Listed below are the maximum zone-centre phonon frequency without LO shift and volume per atom of 11 crystals that contain bismuth, each of them calculated at the PBEsol level with VASP.

| crystal | structure | max. phonon at Γ, no LO shift (cm⁻¹) | volume per atom (Å³) |
|---|---|---|---|
| Bi2Sb2Te5Se | Cm | 160.6 | 31.86 |
| Tl2BiSbS4 | C2/m | 238.6 | 25.47 |
| MgHgBi | P4/nmm | 222.4 | 25.06 |
| InAgBi | Imm2 | 102.4 | 24.00 |
| Sr2TaBiO6 | Pmm2 | 776.5 | 16.66 |
| B3BiAs2 | P3m1 | 688.7 | 15.73 |
| Sr2ScBiO6 | R-3 | 694.4 | 13.78 |
| K2TaBiO6 | Fm-3m | 825.1 | 13.56 |
| Na3BiO4 | Cmmm | 554.2 | 13.07 |
| ScBiO3 | R-3c | 673.2 | 12.97 |
| LuAl2BiO6 | Fm-3m | 847.5 | 10.12 |

As a rough tendency, rather than a strict rule, the maximum zone-centre phonon frequency without LO shift is lower for those crystals whose volume per atom is larger. Sr2TaBiO6 runs against this tendency: its volume per atom of 16.66 Å³ is larger than that of Na3BiO4 (13.07 Å³), yet its maximum zone-centre phonon frequency without LO shift, 776.5 cm⁻¹, is higher than the 554.2 cm⁻¹ found for Na3BiO4. Within this set, Bi2Sb2Te5Se has the largest volume per atom, at 31.86 Å³, whereas LuAl2BiO6 has the smallest volume per atom, at 10.12 Å³.